The densities below are computed values. We got them with SevenNet-0 in SevenNet, for 9 crystals of space group R3m that contain carbon. The mean atomic mass isn't a calculated result. It follows straight from the formula.

```
crystal     density (g/cm³)  mean atomic mass (u)
ZrTaCN                 10.5                 74.55
HgSnCO                  8.5                 86.83
CrMoCN                  7.4                 43.49
GeSn5C4                 6.4                 71.42
CdGeCO                  5.6                 53.26
Mg2Ag2CO                5.1                 48.73
Sc2Al2SnC2              3.9                 40.94
TiSi4C5                 3.3                 22.03
SiC3                    3.3                 16.03
```

Put the mean atomic mass next to the density. Mostly, when one goes up, so does the other. But look at CdGeCO and CrMoCN. CdGeCO has the higher mean atomic mass, 53.26 u against 43.49 u. Yet its density is lower: 5.6 g/cm³ against 7.4 g/cm³. Why is CdGeCO less dense than CrMoCN? Its atoms are heavier, after all. The answer is space. Each atom in CdGeCO takes 15.872 Å³, against 9.788 Å³ in CrMoCN. Density is mean atomic mass over volume per atom. So the extra room wins.